The table lists the mean nearest-neighbour distance, electron affinity, surface energy and ionisation energy of 14 films with (010) faces, all calculated with PBEsol in GPAW 26.7.0.

```
crystal,crystal structure,film,mean nearest-neighbour distance (Å),electron affinity (eV),surface energy (J/m²),ionisation energy (eV)
ZrSiN2F2(010),Fdd2,9.8 Å,1.747,3.321,0.9,6.16
Si2Ge3C(010),Cm,7.2 Å,2.049,4.651,1.1,4.81
CsI3(010),Pnma,13.6 Å,3.132,3.829,0.1,5.66
Ge5Te4S(010),Cm,8.2 Å,2.675,4.101,0.3,4.69
Ga3InAs4(010),Cm,6.1 Å,2.471,4.468,0.6,5.30
AlB2N3(010),Cc,4.0 Å,1.478,3.394,2.6,5.89
Li2Ga2Se3S(010),Cm,9.8 Å,2.354,4.423,0.2,5.46
AlBN2(010),Pmc2_1,20.1 Å,1.657,3.254,2.9,5.29
CuAgSnSe3(010),Cm,8.3 Å,2.447,5.080,0.3,5.16
CrCdTe2(010),R3m,4.5 Å,2.675,4.165,0.3,4.18
Si4GeC(010),Imm2,3.6 Å,2.075,4.225,1.0,4.40
Ga3In2SbAs4(010),Cm,4.2 Å,2.476,3.699,0.5,5.12
Zn5HgTe6(010),Cm,13.0 Å,2.610,3.742,0.3,5.08
CdAs(010),Pbca,3.9 Å,2.563,3.785,0.4,4.62
```

Where the mean nearest-neighbour distance is larger, the surface energy tends to be lower. CdAs(010) and Li2Ga2Se3S(010) break the tendency. The mean nearest-neighbour distance is larger for CdAs(010) (2.563 Å, against 2.354 Å), while the surface energy is higher for CdAs(010) (0.4 J/m², against 0.2 J/m²). Compare also Ga3In2SbAs4(010) and CuAgSnSe3(010): the mean nearest-neighbour distance is 2.476 Å for Ga3In2SbAs4(010) and 2.447 Å for CuAgSnSe3(010), so Ga3In2SbAs4(010) has the larger mean nearest-neighbour distance. The surface energy, however, is higher for Ga3In2SbAs4(010) (0.5 J/m²) than for CuAgSnSe3(010) (0.3 J/m²).